Below are 17 crystals of three elements, each with its refractive index, mean nearest-neighbour distance and effective hole mass as calculated with PBEsol in the unnamed code.

```
crystal,structure,long-wavelength refractive index,mean nearest-neighbour distance (Å),hole mass (mₑ)
CaMg2Sb2,P-3m1,3.3,2.917,0.21
Al7As6P,R3m,3.1,2.436,0.26
Al5As2P3,I-4m2,3.0,2.398,0.32
AlCuS2,I-42d,2.6,2.269,0.63
Mg6Se5S,P-62m,2.6,2.671,0.43
NbBiO4,I4_1/a,2.5,1.964,1.26
Sr3PbO4,Pm-3m,2.5,2.567,0.16
Ca6SeS5,P-62m,2.3,2.830,0.46
MgGeN2,I-42d,2.3,1.926,0.53
LuTaO4,Cmc2_1,2.2,1.989,1.87
LuYO3,C2/m,2.1,2.216,0.89
NaInS2,Pna2_1,2.1,2.526,0.73
Ge2N2O,Cmc2_1,2.0,1.792,1.55
Sr2SiO4,I4/mmm,2.0,2.020,1.14
SrMgC4,Cmmm,1.9,1.645,1.27
TiSi2O6,C2,1.7,1.645,2.74
K2HF,P4/mmm,1.6,2.704,1.17
```

Crystals with a larger effective hole mass mostly have a lower refractive index. Compare NbBiO4 and NaInS2. The effective hole mass of NbBiO4 is larger, 1.26 mₑ against 0.73 mₑ, but its refractive index is higher: 2.5 against 2.1. The effective hole mass ranges from 0.16 mₑ for Sr3PbO4 up to 2.74 mₑ for TiSi2O6. If we group by whether the crystals contain oxygen, the 7 that do average 1.37 mₑ in effective hole mass, and the others 0.60 mₑ.